Crystals of space group R-3: band gap, formation energy and mean nearest-neighbour distance

Below are the band gap, formation energy and mean nearest-neighbour distance of 10 crystals of space group R-3. Each value comes from a PBEsol calculation carried out in GPAW.

| crystal | band gap (eV) | formation energy (eV/atom) | mean nearest-neighbour distance (Å) |
|---|---|---|---|
| SbTe3H | 0.000 | 0.19 | 2.386 |
| CdPtH6 | 0.754 | 0.04 | 1.690 |
| Sb3Se8 | 0.000 | -0.05 | 2.587 |
| Pd3PtSe8 | 0.000 | -0.28 | 2.539 |
| Ir3RuSe8 | 0.000 | -0.34 | 2.462 |
| MnMo6Se8 | 0.000 | -0.49 | 2.510 |
| MgRuO3 | 0.000 | -1.63 | 1.986 |
| Na2MoSnO6 | 2.335 | -1.89 | 2.010 |
| BaTiB2O6 | 2.545 | -2.86 | 1.572 |
| MgTiF6 | 4.688 | -3.47 | 1.884 |

On the whole, the band gap is smaller where the mean nearest-neighbour distance is larger, although the rule is not strict. Not every pair fits, however. Compared with CdPtH6, Na2MoSnO6 has the larger mean nearest-neighbour distance, 2.010 Å against 1.690 Å, and still its band gap of 2.335 eV is larger than the 0.754 eV of CdPtH6. Among these crystals, BaTiB2O6 has the smallest mean nearest-neighbour distance, 1.572 Å, and Sb3Se8 the largest, 2.587 Å.